Computed minimum direct gap and ionisation energy for a set of films that contain silicon

For 12 films that contain silicon, the minimum direct gap and ionisation energy were calculated with LDA in VASP. The values are given below. Prior to these calculations, all structures had been relaxed with PBEsol.

```
crystal,crystal structure,film,minimum direct gap (eV),ionisation energy (eV)
BaTlSiH(11-20),P3m1,4.5 Å,0.39,3.753
ZrSiC2(11-20),R3m,8.2 Å,0.81,3.986
SiGe(110),zinc blende,"11.8 Å, H-capped",0.89,4.589
HfSiC2(11-20),R3m,9.8 Å,0.90,4.037
HfSiO4(010),Cmmm,9.8 Å,0.96,7.120
ZnSiCS(11-20),R3m,9.9 Å,1.19,5.221
Si5Ge(100),Imm2,"5.8 Å, H-capped",1.36,4.930
MgSiN2(11-20),P3m1,10.8 Å,1.67,4.844
Si3GeO8(001),Immm,9.1 Å,2.21,7.793
SiS2(110),I-42d,13.6 Å,2.42,6.893
SiGeN2O(100),P2_1,19.2 Å,3.01,7.093
ZrSiO4(001),I4_1/a,5.2 Å,4.15,7.715
```

The ionisation energy of Si3GeO8(001), 7.793 eV, is the highest ionisation energy in the table. At the other end stands BaTlSiH(11-20) with 3.753 eV. A tendency is seen for the minimum direct gap to be larger in crystals whose ionisation energy is higher. Against the tendency, the minimum direct gap of HfSiO4(010) is smaller than that of MgSiN2(11-20) (0.96 eV against 1.67 eV), although HfSiO4(010) has the higher ionisation energy (7.120 eV against 4.844 eV). The 4 crystals that contain oxygen have a mean ionisation energy of 7.430 eV, the others one of 4.782 eV. Similar ionisation energy, different minimum direct gap: Si3GeO8(001) has 7.793 eV and 2.21 eV, ZrSiO4(001) has 7.715 eV and 4.15 eV.